Below are 6 crystals of two elements. Their band gaps were calculated with HSE06. The program was VASP. Structure relaxation was done separately, with LDA. The mean atomic mass comes from the formula alone. No calculation was needed for it.

```
crystal  structure  mean atomic mass (u)  band gap (eV)
HgTe     rock salt                164.09           0.00
ZnTe     rock salt                 96.49           0.00
CdTe     rock salt                120.00           0.00
Al4Ge         R-3m                 36.11           0.68
Ag2Se        Pn-3m                 98.24           2.67
AlN       wurtzite                 20.49           5.75
```

Compare the mean atomic mass with the band gap. Where the mean atomic mass is higher, the band gap tends to be smaller. The tendency does not hold for Ag2Se and ZnTe. The mean atomic mass of Ag2Se is 98.24 u, that of ZnTe is 96.49 u. The band gap of Ag2Se is 2.67 eV, that of ZnTe is 0.00 eV, so it is larger for Ag2Se.

Compare ZnTe with Ag2Se. The mean atomic mass is almost equal, 96.49 u against 98.24 u. The band gap is not, 0.00 eV against 2.67 eV. 3 crystals in the table contain tellurium. Their mean band gap is 0.00 eV. The mean for the others is 3.03 eV.